## Computed change in volume per atom and maximum atomic spin moment for point defects in crystals that contain sulfur

Using the unnamed code, I obtained the change in volume per atom and maximum atomic spin moment of 9 point defects in crystals that contain sulfur at the rVV10 level. These calculated values are listed in the table.

| crystal | crystal structure | defect | change in volume (%) | max. spin moment of an atom (μB) |
|---|---|---|---|---|
| Sb2S3 | Pnma | Mo-doped, cell of 40 atoms | −0.86 | 1.879 |
| VPt3S8 | P-3m1 | Ta-doped, cell of 36 atoms | 1.55 | 1.229 |
| ZrS3 | P2_1/m | 25% V, +2% biaxial strain in the (001) plane | −1.45 | 1.062 |
| HfS3 | P2_1/m | Si-doped, cell of 32 atoms | 0.48 | 0.583 |
| BiS2 | C2/m | I-doped, cell of 36 atoms | 2.33 | 0.477 |
| SnS2 | P6_3mc | Au-doped, cell of 54 atoms | −0.55 | 0.247 |
| PdGeS3 | C2/m | Bi-doped, cell of 30 atoms | 2.43 | 0.226 |
| SiS2 | Ibam | Sb-doped, cell of 36 atoms | 2.23 | 0.205 |
| MoS2 | R3m | Bi-doped, cell of 36 atoms | 3.84 | 0.165 |

I find the largest change in volume per atom for Bi-doped MoS2 (3.84 %) and the smallest change in volume per atom for ZrS3 with 25% V (−1.45 %). On the whole, the maximum atomic spin moment falls as the change in volume per atom rises: where the change in volume per atom is larger, the maximum atomic spin moment is mostly smaller. I find a departure from this tendency in Ta-doped VPt3S8 and Au-doped SnS2. The change in volume per atom is 1.55 % for Ta-doped VPt3S8 and −0.55 % for Au-doped SnS2, so it is larger for Ta-doped VPt3S8, yet the maximum atomic spin moment of Ta-doped VPt3S8, 1.229 μB, is larger than the 0.247 μB of Au-doped SnS2.